The table lists the band gaps of 10 crystals that contain selenium, calculated with r2SCANh in VASP. The crystal structures had been relaxed beforehand with a different method, HSE06. The mean atomic mass is not a result of the calculations but follows from the formula.

\begin{tabular}{lrr}
\hline
crystal & mean atomic mass (u) & band gap (eV) \\
\hline
AlAgSe2 (I-42d) & 73.20 & 2.381 \\
GeSe2 (I-42d) & 76.86 & 2.611 \\
Cd4SeS3 (Cm) & 78.10 & 1.944 \\
InAgSe2 (I-42d) & 95.16 & 0.993 \\
Ga3CuP2Se2 (P-4m2) & 61.58 & 1.447 \\
Cd4Te3Se (Cm) & 113.93 & 1.398 \\
AlInAg2Se4 (I-4) & 84.18 & 1.646 \\
Cd4TeSeS2 (Cm) & 90.04 & 1.376 \\
Ga2CuAgSe4 (I-4) & 78.34 & 1.212 \\
CuBSe2 (I-42d) & 58.07 & 2.319 \\
\hline
\end{tabular}

GeSe2 has the largest band gap in the set, 2.611 eV, while InAgSe2 has the smallest band gap, 0.993 eV. The mean atomic mass tends to fall as the band gap rises across the table. GeSe2 and Ga3CuP2Se2 are one exception to this tendency: GeSe2 has the larger band gap (2.611 eV against 1.447 eV), yet its mean atomic mass is higher (76.86 u against 61.58 u). Cd4Te3Se and Cd4TeSeS2 have nearly the same band gap (1.398 eV and 1.376 eV) but clearly different mean atomic masses (113.93 u and 90.04 u).